We calculated the band gap and density of 8 crystals of space group R-3c at the PBEsol level with Quantum ESPRESSO. The values are listed in the table below.

\begin{tabular}{lrr}
\hline
crystal & band gap (eV) & density (g/cm³) \\
\hline
La2O3 & 3.7 & 6.3 \\
AlCl3 & 3.3 & 2.8 \\
AlGaO3 & 3.1 & 5.2 \\
LaInO3 & 3.0 & 7.2 \\
AlGaS3 & 1.2 & 3.5 \\
AlGaSe3 & 0.0 & 5.2 \\
ZnWO3 & 0.0 & 9.4 \\
NaS3N & 0.0 & 2.4 \\
\hline
\end{tabular}

We find no consistent trend linking the band gap to the density among the entries listed. The values of density span the interval between 2.4 g/cm³, for NaS3N, and 9.4 g/cm³, for ZnWO3. Of the crystals listed, 4 contain oxygen. Their density averages 7.0 g/cm³, whereas the remaining crystals average 3.5 g/cm³. Calculations at the PBEsol level generally underestimate band gaps relative to experiment.